### Density of states near the Fermi level, maximum atomic spin moment and work function of films that contain iron

This table holds density of states near the Fermi level, maximum atomic spin moment and work function for 10 films that contain iron. The calculations used revPBE as implemented in SIESTA. All crystal structures had been relaxed with PBEsol before these calculations.

| crystal | crystal structure | film | DOS within 0.2 eV of the Fermi level (states/eV per atom) | max. spin moment of an atom (μB) | work function (eV) |
|---|---|---|---|---|---|
| FeCoO2(110) | P4/mmm | 4.2 Å | 0.5 | 3.70 | 3.833 |
| Mn6Fe9Pt5(111) | – | 11 Å, Mn at the surface | 1.1 | 3.63 | 4.422 |
| SrFe2O3(100) | Cmmm | 5.8 Å | 0.6 | 3.49 | 2.599 |
| FePd3(111) | Cu3Au type | 8.8 Å | 0.8 | 3.42 | 4.745 |
| Fe2CoPd(110) | P4/mmm | 7.6 Å | 0.8 | 3.05 | 4.302 |
| Fe3Pt(111) | Cu3Au type | 4.2 Å | 1.1 | 2.93 | 4.569 |
| Fe4Ni(100) | C2/m | 11.5 Å | 0.9 | 2.93 | 3.631 |
| FeCoNi(100) | I4mm | 4.9 Å | 1.2 | 2.90 | 3.850 |
| Fe3Ni(111) | Cu3Au type | 4.1 Å | 1.0 | 2.73 | 4.564 |
| Fe9Pt5Ru6(111) | – | 11 Å, Ru at the surface | 1.3 | 2.68 | 5.024 |

Of all crystals here, FeCoO2(110) has the largest maximum atomic spin moment (3.70 μB) and Fe9Pt5Ru6(111) the smallest maximum atomic spin moment (2.68 μB). In most cases, the crystal with the higher density of states near the Fermi level has the smaller maximum atomic spin moment. Compare Mn6Fe9Pt5(111) and Fe2CoPd(110). Mn6Fe9Pt5(111) has a higher density of states near the Fermi level (1.1 states/eV per atom, against 0.8 states/eV per atom for Fe2CoPd(110)), but a larger maximum atomic spin moment (3.63 μB, against 3.05 μB). The mean maximum atomic spin moment is 2.85 μB for the 3 crystals that contain nickel and 3.27 μB for the rest.